Screening of point defects in crystals that contain germanium by distance to the site's neighbours and change in volume per atom

Using GPAW with PBE, we computed the distance to the site's neighbours and change in volume per atom for a set of 11 point defects in crystals that contain germanium, listed in the table that follows.

```
crystal     crystal structure                      defect  mean distance to neighbours (Å)  change in volume (%)
Ca2CdGe                  Fmmm                      25% Hf                             3.44                 −5.48
SiGe2                    C2/m   B-doped, cell of 24 atoms                             2.15                 −4.20
TiGeSn2Se8                P-4  In-doped, cell of 24 atoms                             2.63                 −1.94
GeSnTeSe                  R3m  Sb-doped, cell of 28 atoms                             2.80                 −1.86
SiGe5                  P6_3mc  Mn-doped, cell of 36 atoms                             2.45                  0.14
Si5GeSn2                 P3m1  Al-doped, cell of 32 atoms                             2.46                  0.15
SiGe              zinc blende                    6.25% Ga                             2.46                  0.51
Si2Ge3Sn                 P3m1  Sb-doped, cell of 36 atoms                             2.72                  1.97
SiGe2Sn                    Pm  Sb-doped, cell of 24 atoms                             2.76                  2.61
NaAlGe                 P4/nmm  Bi-doped, cell of 24 atoms                             2.90                  3.84
Si5Ge                    P3m1                      10% In                             2.62                  4.64
```

We see no clear connection between the change in volume per atom and the distance to the site's neighbours across these crystals. Among these crystals, Si5Ge with 10% In has the largest change in volume per atom, at 4.64 %, while Ca2CdGe with 25% Hf has the smallest change in volume per atom, at −5.48 %.